Density, minimum optical phonon frequency and mean nearest-neighbour distance computed for crystals of four elements

The table lists 6 crystals of four elements with their density, minimum optical phonon frequency and mean nearest-neighbour distance. Every value comes from my CHGNet 0.3.0 calculations in the chgnet package.

| crystal | structure | density (g/cm³) | min. optical phonon at Γ (cm⁻¹) | mean nearest-neighbour distance (Å) |
|---|---|---|---|---|
| Sr4MgHf3O10 | I-4m2 | 5.70 | -43.80 | 2.312 |
| AlFe2BiO6 | R3 | 6.44 | 97.49 | 1.998 |
| GaInCuO4 | R3m | 6.17 | 75.87 | 1.998 |
| ScAl2GaO6 | R3 | 4.48 | 167.70 | 1.915 |
| Sr3ZrHfO7 | I4mm | 5.86 | -88.51 | 2.206 |
| Li2NbSbO6 | R-3 | 4.91 | 110.85 | 1.999 |

As far as I can see, minimum optical phonon frequency tends to drop as mean nearest-neighbour distance rises in this set. I'd point out Li2NbSbO6 and GaInCuO4 as a counterexample. Li2NbSbO6 has a mean nearest-neighbour distance of 1.999 Å and GaInCuO4 one of 1.998 Å, while their minimum optical phonon frequencies are 110.85 cm⁻¹ and 75.87 cm⁻¹, so the minimum optical phonon frequency of Li2NbSbO6 is higher. I get the highest minimum optical phonon frequency for ScAl2GaO6 (167.70 cm⁻¹) and the lowest minimum optical phonon frequency for Sr3ZrHfO7 (-88.51 cm⁻¹).

A quick word on the phonon frequencies in the table: where a value is negative, it stands for an imaginary frequency, and that tells us the structure isn't stable as it stands.